The table below lists the band gap and formation energy of 8 crystals that contain indium, all calculated at the r2SCAN level with VASP.

| crystal | structure | band gap (eV) | formation energy (eV/atom) |
|---|---|---|---|
| In5As4P | R3m | 0.22 | -0.3843 |
| NaSrInHg | P4/mmm | 0.00 | -0.3703 |
| GdInO3 | P3m1 | 2.14 | -2.6885 |
| InCuAg | P-6m2 | 0.00 | 0.0757 |
| ZnInAgTe3 | Cm | 0.53 | -0.4242 |
| In4SiO8 | C2/m | 1.74 | -1.9210 |
| Al2In2As3P | P1 | 1.42 | -0.5065 |
| InSb | C2/m | 0.00 | 0.1358 |

The band gap and the formation energy broadly move in opposite directions: where the one is larger, the other is usually lower.